# Change in volume per atom and distance to the site's neighbours of tin-doped crystals

This table covers 11 tin-doped crystals. For each crystal it gives change in volume per atom and distance to the site's neighbours. The values come from GFN1-xTB calculations run in tblite.

```
crystal     crystal structure                                                               defect  change in volume (%)  mean distance to neighbours (Å)
Si2Ge                      Cm                                           Sn-doped, cell of 24 atoms                  1.53                           2.6221
AlAs                 wurtzite                                           Sn-doped, cell of 36 atoms                  1.53                           2.5309
Ga3AlAs4                 I222  Sn-doped, +0.5% biaxial strain in the (100) plane, cell of 32 atoms                  1.44                           2.7026
Al4SbP3                 P-43m                                           Sn-doped, cell of 32 atoms                  1.36                           2.5421
GaP                       R3m  Sn-doped, +1.6% biaxial strain in the (111) plane, cell of 32 atoms                  0.97                           2.6133
SiGe6C                   P3m1                                           Sn-doped, cell of 32 atoms                  0.79                           2.5794
Ge                   P6_3/mmc                                           Sn-doped, cell of 32 atoms                  0.76                           2.6485
Ga5InBAs7                 R3m                                           Sn-doped, cell of 56 atoms                  0.09                           2.5576
Al2InP3                  P3m1                                           Sn-doped, cell of 24 atoms                  0.02                           2.5899
GaAlP2                     Cm                                           Sn-doped, cell of 24 atoms                 −0.37                           2.6513
Al3In2AsP4                R3m                                           Sn-doped, cell of 40 atoms                 −0.45                           2.5605
```

The change in volume per atom does not follow the distance to the site's neighbours in any clear way here. The distance to the site's neighbours is almost equal for Sn-doped Ge (2.6485 Å) and Sn-doped GaAlP2 (2.6513 Å). The change in volume per atom, however, is 0.76 % for the first and −0.37 % for the second.